Films with (111) faces: surface energy and mean nearest-neighbour distance

For 6 films with (111) faces, surface energy and mean nearest-neighbour distance were calculated with AM05 in SIESTA 5.4.2, and the table gives the results.

```
crystal,crystal structure,film,surface energy (J/m²),mean nearest-neighbour distance (Å)
Ni(111),fcc,4.0 Å,2.7,2.40
Cu3Pt(111),Cu3Au type,8.5 Å,2.0,2.56
NiCu3(111),Cu3Au type,8.2 Å,2.2,2.46
VZn3(111),Cu3Au type,8.7 Å,2.4,2.55
Cu2O(111),Pn-3m,9.8 Å,0.9,1.84
Fe(111),bcc,10.5 Å,3.5,2.35
```

At the ends of the surface energy range stand Cu2O(111), with 0.9 J/m², and Fe(111), with 3.5 J/m². Across these crystals, surface energy and mean nearest-neighbour distance appear unrelated. The 3 crystals that contain copper have a mean surface energy of 1.7 J/m², the others one of 2.9 J/m².